**A look at volume per atom and density in crystals of space group Pnnm**

Calculations with MACE-MPA-0+D3(BJ), run in MACE, supplied the volume per atom and density of the 15 crystals of space group Pnnm collected in the table below. The mean atomic mass listed in the table is not a result of the calculations. It follows directly from the chemical formula.

```
crystal    mean atomic mass (u)  volume per atom (Å³)  density (g/cm³)
OsAs2                     113.4                16.759           11.232
AlGaCu2O4                  36.0                10.616            5.627
CaBr2                      66.6                31.814            3.478
P2TeO8                     28.9                12.338            3.885
RuP2                       54.3                14.312            6.305
La4N2O3                    70.2                17.116            6.809
RuAs2                      83.6                16.594            8.370
CaLi4B2O6                  14.3                 9.971            2.376
InS                        73.4                23.386            5.215
AlHO2                      15.0                 6.993            3.561
CaCl2                      37.0                27.352            2.246
InSe                       96.9                25.921            6.207
AlInCu2O4                  41.6                11.976            5.769
La4Te3N2                  107.4                29.174            6.112
Al2SiO5                    20.3                10.870            3.094
```

Broadly speaking, a larger volume per atom goes hand in hand with a higher mean atomic mass in this table. The comparison between CaBr2 and OsAs2 breaks the pattern. The volume per atom is 31.814 Å³ for CaBr2 and 16.759 Å³ for OsAs2, but the mean atomic mass of CaBr2, 66.6 u, is lower than the 113.4 u found for OsAs2. Likewise, the volume per atom of CaCl2 is larger than that of RuAs2, 27.352 Å³ against 16.594 Å³, and still its mean atomic mass is lower, with 37.0 u for CaCl2 compared with 83.6 u for RuAs2. The volume per atom spans a range from 6.993 Å³ for AlHO2 up to 31.814 Å³ for CaBr2. These calculations say nothing about whether each crystal can be made in practice, and a few of them have so far existed only on paper.